**Data brief: lattice parameter a, density, formation energy and band gap of crystals of space group I-42d that contain sulfur**

For 9 crystals of space group I-42d that contain sulfur, the lattice parameter a, density, formation energy and band gap were calculated with LDA using GPAW. The results are tabulated below.

| crystal | a (Å) | density (g/cm³) | formation energy (eV/atom) | band gap (eV) |
|---|---|---|---|---|
| LiGaS2 | 5.4948 | 3.03 | −1.11 | 2.963 |
| SiS2 | 5.3678 | 2.46 | −0.74 | 2.598 |
| NaGaS2 | 6.2795 | 2.98 | −1.03 | 2.543 |
| MgCdS2 | 5.6574 | 3.66 | −1.10 | 2.083 |
| AlCuS2 | 5.2108 | 3.64 | −0.94 | 1.858 |
| AlAgS2 | 5.5559 | 4.11 | −0.84 | 1.797 |
| AgGaS2 | 5.5899 | 4.89 | −0.58 | 0.827 |
| GaCuS2 | 5.2488 | 4.56 | −0.70 | 0.822 |
| GaAuS2 | 5.5539 | 6.69 | −0.45 | 0.000 |

In this set, the lattice parameter a did not follow the formation energy in any clear way. Across the table, the lattice parameter a ranged from 5.2108 Å for AlCuS2 to 6.2795 Å for NaGaS2.

LDA usually gives volumes slightly smaller than measured, and so densities slightly too high.